## Computed formation energy, minimum optical phonon frequency and maximum zone-centre phonon frequency without LO shift for crystals that contain hafnium

For 6 crystals that contain hafnium, we calculate the formation energy, minimum optical phonon frequency and maximum zone-centre phonon frequency without LO shift with PBE, running the calculations in VASP 6.6.1, and collect the results in the table below. We take the mean atomic mass straight from each formula rather than from the calculations.

```
crystal                mean atomic mass (u)  formation energy (eV/atom)  min. optical phonon at Γ (cm⁻¹)  max. phonon at Γ, no LO shift (cm⁻¹)
Hf4CN (Cmmm)                            123                     −0.9658                            44.94                                615.34
HfNi2 (cubic Laves)                      99                     −0.4811                            82.15                                341.86
HfCoSi (half-Heusler)                    89                     −0.5752                           190.02                                255.10
HfSn3O8 (R-3)                            55                     −2.0097                          −117.58                                640.09
HfGeO4 (P-4m2)                           53                     −2.3458                            30.61                                708.34
SrHfAl2O6 (R32)                          42                     −3.0007                          −225.04                                761.92
```

- Where the formation energy is higher, the maximum zone-centre phonon frequency without LO shift tends to be lower.
- With a formation energy of −0.4811 eV/atom, HfNi2 outranks HfCoSi at −0.5752 eV/atom. Its maximum zone-centre phonon frequency without LO shift, however, comes out higher: 341.86 cm⁻¹ for HfNi2 against 255.10 cm⁻¹ for HfCoSi.
- On average, the formation energy comes to −2.4521 eV/atom for the 3 crystals that contain oxygen and to −0.6740 eV/atom for the rest.

Readers should treat any negative entry in the phonon table as an imaginary frequency. Its presence means that this arrangement of atoms is not a stable one.